# Computed lattice parameter a and minimum optical phonon frequency in crystals with the antifluorite structure

This table summarizes calculated values of lattice parameter a and minimum optical phonon frequency for 10 crystals with the antifluorite structure. Each value comes from SevenNet-l3i5, as implemented in SevenNet.

\begin{tabular}{lrr}
\hline
crystal & a (Å) & min. optical phonon at Γ (cm⁻¹) \\
\hline
Ba2Si & 8.075 & 48.5 \\
Na2Se & 6.846 & 146.5 \\
Mg2Si & 6.361 & 192.5 \\
Al2Mo & 6.128 & 198.4 \\
Ta2Ni & 5.900 & 138.8 \\
Ti2Ni & 5.828 & 195.4 \\
Pt2Si & 5.742 & 127.4 \\
Ni2Si & 5.313 & 209.6 \\
Co2Si & 5.249 & 266.0 \\
Li2O & 4.653 & 369.3 \\
\hline
\end{tabular}

At one end of the range stands Li2O, with a minimum optical phonon frequency of 369.3 cm⁻¹, and at the other Ba2Si, with 48.5 cm⁻¹. On the whole, the minimum optical phonon frequency is lower where the lattice parameter a is larger, although the trend is not strict. Among the departures from this tendency is Mg2Si. Its lattice parameter a of 6.361 Å exceeds the 5.742 Å of Pt2Si, whereas its minimum optical phonon frequency (192.5 cm⁻¹) is higher than the 127.4 cm⁻¹ found for Pt2Si.